We report the formation energy and volume per atom of 8 crystals that contain nickel, calculated at the PBE level with VASP. The mean atomic mass is not a calculated result but follows from the formula.

```
crystal             mean atomic mass (u)  formation energy (eV/atom)  volume per atom (Å³)
NdGa4Ni (Cmcm)                        80                       -0.55                 18.05
Ti4CoNi (F-43m)                       52                       -0.29                 14.83
Nd6Ni2Sn (Immm)                      122                       -0.32                 28.14
BeNi (CsCl type)                      34                       -0.47                  8.91
NiMo2B (I-4)                          65                       -0.21                 11.88
TmFe2Ni (P6_3/mmc)                    85                       -0.19                 14.74
Ho3Fe2Ni (P-3m1)                     111                       -0.02                 19.18
Pr3NiGe2 (Pnma)                      104                       -0.71                 25.19
```

Across the set, formation energy spans -0.71 eV/atom (Pr3NiGe2) to -0.02 eV/atom (Ho3Fe2Ni). Within this table, formation energy gives little indication of volume per atom.